Table of mean nearest-neighbour distance, electron affinity, band gap and ionisation energy for films with (010) faces

The following table contains the calculated mean nearest-neighbour distance, electron affinity, band gap and ionisation energy for 7 films with (010) faces. All values were obtained with PBEsol in GPAW.

```
crystal,crystal structure,film,mean nearest-neighbour distance (Å),electron affinity (eV),band gap (eV),ionisation energy (eV)
Na3AlGeSe(010),Ima2,13.8 Å,2.7537,2.166,0.5,2.647
Cd2SbAs(010),–,"8 Å, Sb at the surface",2.6237,3.944,0.5,4.417
Zn5HgTe6(010),Cm,6.5 Å,2.6038,3.729,1.4,5.146
MnCd2S3(010),Imm2,18.1 Å,2.4130,4.454,0.6,5.020
Li3AuS2(010),Ibam,5.6 Å,2.3805,1.954,2.4,4.310
Al2AsP(010),Pmc2_1,6.8 Å,2.3804,4.012,1.4,5.363
ZrGeO4(010),Cmmm,13.4 Å,1.9320,6.214,1.2,7.394
```

The electron affinity ranged from 1.954 eV for Li3AuS2(010) to 6.214 eV for ZrGeO4(010). The electron affinity tended to be larger where the ionisation energy was higher, with some exceptions. Compared with Cd2SbAs(010), Zn5HgTe6(010) had a higher ionisation energy (5.146 eV against 4.417 eV) but a smaller electron affinity (3.729 eV against 3.944 eV), contrary to the trend.